Density and c-axis lattice thermal conductivity at 300 K of crystals of three elements

This table contains calculated values of density and c-axis lattice thermal conductivity at 300 K for 8 crystals of three elements. All calculations were done in UPET using PET-MAD-S 1.6+D3(BJ).

```
crystal   structure  density (g/cm³)  c-axis lattice thermal conductivity at 300 K (W/(m K))
BiSeCl       P6_3mc            6.065                                                       1
Rb2PdCl4     P4/mmm            3.180                                                       1
CaZn2P2       P-3m1            4.151                                                       6
AlIn2Sb3      I-4m2            5.295                                                       8
MgCO3          R-3c            3.050                                                      18
ZrSiO4     I4_1/amd            4.666                                                      29
AlBAs2          R3m            4.324                                                      87
AlGa4N5         R3m            5.630                                                      90
```

Comparing the density with the c-axis lattice thermal conductivity at 300 K for these crystals gives no clear relation. The mean c-axis lattice thermal conductivity at 300 K is 62 W/(m K) for the 3 crystals that contain aluminium and 11 W/(m K) for all other crystals in the table.